Calculated energy above the bulk and mean nearest-neighbour distance for sheets that contain selenium

For 14 sheets that contain selenium we calculated the energy above the bulk and mean nearest-neighbour distance with CHGNet 0.3.0+D3(BJ) in the chgnet package, and the table collects those values.

```
crystal	form	energy above the bulk (J/m²)	mean nearest-neighbour distance (Å)
Sb2Te2Se	single layer	0.39	2.974
Sb4Te3Se3	single layer	0.38	2.896
BiSbSe3	single layer	0.47	2.795
SnSe2	3 layers	0.41	2.727
InSe	3 layers	0.38	2.668
HfSe2	4 layers	0.46	2.661
MgIn2Se4	2 layers	0.36	2.593
Hg3AsSe4I	2 layers	0.37	2.587
GaIn3Se4	2 layers	0.36	2.573
YGaSe3	single layer	0.31	2.547
WSe2	3 layers	0.54	2.540
GeSeS	3 layers	0.42	2.469
Al2SeS	3 layers	0.60	2.378
SiSeS	single layer	0.40	2.350
```

So here the mean nearest-neighbour distance doesn't follow the energy above the bulk in any obvious way. Take the 3 crystals that contain sulfur. Their mean energy above the bulk is 0.47 J/m². For the remaining crystals it's 0.40 J/m². The energy above the bulk spans from 0.31 J/m² for YGaSe3 up to 0.60 J/m² for Al2SeS.